# Crystals that contain tantalum and their calculated isotopically pure lattice thermal conductivity at 300 K, bulk modulus and maximum zone-centre phonon frequency without LO shift

Listed here are 6 crystals that contain tantalum together with their isotopically pure lattice thermal conductivity at 300 K, bulk modulus and maximum zone-centre phonon frequency without LO shift, which were computed with PBEsol using the unnamed code.

```
crystal,"lattice thermal conductivity at 300 K, single isotopes (W/(m K))",bulk modulus (GPa),"max. phonon at Γ, no LO shift (cm⁻¹)"
NaTaO3 (R3c),3.46,136.7,938.5
LaTaO4 (P2/c),6.19,147.3,777.9
ScTaO4 (P2/c),8.43,183.8,816.3
Ba2TaAlO6 (Fm-3m),8.86,175.8,779.5
Ta2O5 (Pmmn),11.96,215.6,991.0
KTaO3 (cubic perovskite),14.97,203.2,527.7
```

Among the entries, KTaO3 has the highest isotopically pure lattice thermal conductivity at 300 K at 14.97 W/(m K), while NaTaO3 has the lowest, at 3.46 W/(m K). The isotopically pure lattice thermal conductivity at 300 K and the bulk modulus tend to rise together: where the isotopically pure lattice thermal conductivity at 300 K is higher, the bulk modulus is mostly higher too. This is not without exceptions. Ba2TaAlO6, whose isotopically pure lattice thermal conductivity at 300 K of 8.86 W/(m K) is higher than that of ScTaO4 (8.43 W/(m K)), has a bulk modulus of 175.8 GPa, which is lower than the 183.8 GPa of ScTaO4.